**Films that contain oxygen: band gap and electron affinity**

Here we give the band gap and electron affinity of 7 films that contain oxygen. The values come from PBE+U calculations in SIESTA 5.4.2.

```
crystal,crystal structure,film,band gap (eV),electron affinity (eV)
BiVO4(110),I4_1/amd,7.8 Å,2.396,5.0
Cu2O(111),Pn-3m,9.9 Å,0.704,4.2
Zr2Ti2SeO7(100),–,"8 Å, Se at the surface",2.775,4.2
Zr2Ti2SO7(100),–,"8 Å, S at the surface",3.111,4.1
TiO2(010),Pnma,7.5 Å,3.402,4.1
ZrTiO4(100),–,"8 Å, O at the surface",3.150,3.5
HfTiO4(100),I-4m2,3.9 Å,3.721,3.4
```

The band gap ranges from 0.704 eV for Cu2O(111) to 3.721 eV for HfTiO4(100). Crystals with a larger band gap mostly have a smaller electron affinity. There are exceptions. Cu2O(111) and BiVO4(110) are a counterexample. With 2.396 eV against 0.704 eV, BiVO4(110) has the larger band gap. But its electron affinity is larger: 5.0 eV, against 4.2 eV for Cu2O(111).